**Table of gap between filled and empty levels and maximum atomic spin moment for point defects in crystals that contain silicon**

Values of gap between filled and empty levels and maximum atomic spin moment for 11 point defects in crystals that contain silicon. They were calculated in the unnamed plane-wave code with r2SCAN+D3(BJ). Structures were relaxed with r2SCAN before these calculations.

```
crystal    crystal structure                                     defect  gap between filled and empty levels (eV)  max. spin moment of an atom (μB)
TiSiC2                    Cm                                     10% Sb                                       0.0                             0.126
Si3GeO8                   C2                 Ga-doped, cell of 48 atoms                                       0.0                             0.164
BeSiN2                Pna2_1                 In-doped, cell of 32 atoms                                       0.0                             0.232
Ge2SiN4                   Cc  N vacancy (site 2 of 4), cell of 27 atoms                                       0.4                             0.096
Y2Si2O7               P2_1/m                 Ba-doped, cell of 44 atoms                                       0.6                             0.341
YScSiO5                   C2                 Cl-doped, cell of 32 atoms                                       0.6                             0.275
YScSi2O7                  C2               Si vacancy, cell of 32 atoms                                       0.7                             1.016
ZrHfSi2O8                 Cm                                      25% V                                       1.2                             0.707
SiGeO4                    C2               Si vacancy, cell of 35 atoms                                       1.3                             0.669
K6Si2O7               P2_1/c                  N-doped, cell of 30 atoms                                       1.4                             0.522
ZnSiO3                  Imm2                  N-doped, cell of 50 atoms                                       1.6                             0.554
```

Crystals that contain oxygen number 8. On average their gap between filled and empty levels is 0.9 eV. For the remaining crystals it is 0.1 eV. There is a tendency here. Crystals with a larger gap between filled and empty levels usually have a larger maximum atomic spin moment. An example that breaks the trend is N-doped K6Si2O7, whose gap between filled and empty levels of 1.4 eV is larger than the 0.7 eV of the Si vacancy in YScSi2O7, but whose maximum atomic spin moment of 0.522 μB is smaller than the 1.016 μB of the Si vacancy in YScSi2O7.